**Defect formation energy and density of states near the Fermi level of point defects in crystals that contain aluminium**

This table gathers 11 point defects in crystals that contain aluminium and gives the defect formation energy and density of states near the Fermi level of each, as PBEsol predicts them in GPAW.

<table>
<tr><th>crystal</th><th>crystal structure</th><th>defect</th><th>defect formation energy (eV)</th><th>DOS within 0.4 eV of the Fermi level (states/eV per atom)</th></tr>
<tr><td>Al3Pt2</td><td>P-3m1</td><td>Al vacancy (6-fold site), cell of 29 atoms</td><td>2.4</td><td>0.2</td></tr>
<tr><td>NbAl2Ru3</td><td>Cmmm</td><td>Ru-on-Nb antisite, cell of 24 atoms</td><td>2.3</td><td>0.6</td></tr>
<tr><td>LiAlNi4Se8</td><td>F-43m</td><td>Se-on-Ni antisite, cell of 28 atoms</td><td>1.6</td><td>0.6</td></tr>
<tr><td>NbAl3</td><td>I4/mmm</td><td>Nb-on-Al antisite (site 2 of 2), cell of 36 atoms</td><td>1.5</td><td>0.3</td></tr>
<tr><td>AlCu</td><td>P2_1/m</td><td>Al vacancy (10-fold site), cell of 31 atoms</td><td>0.7</td><td>0.3</td></tr>
<tr><td>Sc2Ta2Al3</td><td>P6/mmm</td><td>Al-on-Sc antisite, cell of 28 atoms</td><td>0.7</td><td>0.5</td></tr>
<tr><td>Al4Cd</td><td>R-3m</td><td>Cd vacancy, cell of 34 atoms</td><td>0.1</td><td>0.4</td></tr>
<tr><td>BaAlGe</td><td>P-6m2</td><td>Ge-on-Al antisite, cell of 24 atoms</td><td>-0.1</td><td>0.5</td></tr>
<tr><td>Al6Ag</td><td>C2/m</td><td>Ag-on-Al antisite (next to 2 Ag and 10 Al), cell of 28 atoms</td><td>-0.1</td><td>0.4</td></tr>
<tr><td>LuAlNiRe</td><td>F-43m</td><td>Lu-on-Re antisite, cell of 32 atoms</td><td>-0.4</td><td>0.7</td></tr>
<tr><td>Al2CoIr</td><td>P4/mmm</td><td>Ir-on-Co antisite, cell of 32 atoms</td><td>-0.5</td><td>0.3</td></tr>
</table>

No crystal here has a defect formation energy above that of the Al vacancy in Al3Pt2, 2.4 eV, and none falls below that of the Ir-on-Co antisite in Al2CoIr, -0.5 eV. We find no obvious pattern linking the density of states near the Fermi level to the defect formation energy across the table. The defects are neutral, and their energies refer to atoms exchanged with the pure elements.